Below are 11 crystals that contain beryllium with their shear modulus and basal-plane thermal expansion coefficient at 300 K, each calculated in VASP using PBEsol.

| crystal | shear modulus (GPa) | basal-plane thermal expansion coefficient at 300 K (×10⁻⁶/K) |
|---|---|---|
| HfBeSi (P6_3/mmc) | 126 | 6.1 |
| BeS (wurtzite) | 65 | 6.0 |
| CaBe2As2 (P-3m1) | 48 | 10.0 |
| ZnBeS2 (P-4m2) | 47 | 6.4 |
| ZnBeTeSe (R3m) | 34 | 8.1 |
| BeHgS2 (R3m) | 29 | 9.8 |
| MgBeSe2 (P3m1) | 23 | 10.4 |
| LiBeSb (P4/nmm) | 23 | 15.9 |
| BeF2 (P3_121) | 21 | 30.5 |
| BeCl2 (P3_121) | 14 | 30.8 |
| K4BeP2 (R-3m) | 9 | 31.9 |

Crystals with a larger basal-plane thermal expansion coefficient at 300 K tend to have a lower shear modulus. Exceptions exist, among them CaBe2As2 and ZnBeTeSe. The basal-plane thermal expansion coefficient at 300 K of CaBe2As2 is larger (10.0 ×10⁻⁶/K versus 8.1 ×10⁻⁶/K), while its shear modulus is higher (48 GPa versus 34 GPa). The basal-plane thermal expansion coefficient at 300 K hardly separates HfBeSi (6.1 ×10⁻⁶/K) from BeS (6.0 ×10⁻⁶/K), yet the shear modulus does: 126 GPa for the first, 65 GPa for the second.